**Calculated shear modulus, formation energy and density of crystals of space group Amm2**

Here we look at 11 crystals of space group Amm2. Their shear modulus, formation energy and density were calculated in MACE with MACE-MPA-0, and the table below shows the results.

| crystal | shear modulus (GPa) | formation energy (eV/atom) | density (g/cm³) |
|---|---|---|---|
| Co7Rh | 94.63 | 0.02 | 9.36 |
| Mg10AlAs | 10.06 | -0.02 | 2.20 |
| WMo5C6 | 163.58 | -0.09 | 9.90 |
| WMo4C5 | 167.70 | -0.09 | 10.13 |
| LiGaNi3Cu3 | 45.94 | -0.12 | 7.85 |
| Al3GaSb2As2 | 28.31 | -0.28 | 4.27 |
| FeRuP | 64.36 | -0.42 | 8.35 |
| Ta2WCN2 | 131.95 | -0.59 | 15.17 |
| ScNbPt2 | 31.70 | -0.84 | 12.47 |
| Zr3Ta5N8 | 151.42 | -1.30 | 11.96 |
| Zr3TiN4O2 | 22.33 | -2.05 | 3.95 |

Crystals with a higher shear modulus tend to have a higher density as well. Not every pair follows the trend. Compare Co7Rh and ScNbPt2: the shear modulus is 94.63 GPa for Co7Rh and 31.70 GPa for ScNbPt2, while the density is 9.36 g/cm³ and 12.47 g/cm³, so here the density is lower for the crystal whose shear modulus is higher. A further exception is WMo4C5. Its shear modulus of 167.70 GPa is higher than that of Ta2WCN2, which has 131.95 GPa, but its density is lower, at 10.13 g/cm³ compared with 15.17 g/cm³. Averaged over the 3 crystals that contain carbon, the shear modulus comes to 154.41 GPa, compared with 56.09 GPa for the rest of the table. The shear modulus is highest for WMo4C5, at 167.70 GPa, and lowest for Mg10AlAs, at 10.06 GPa.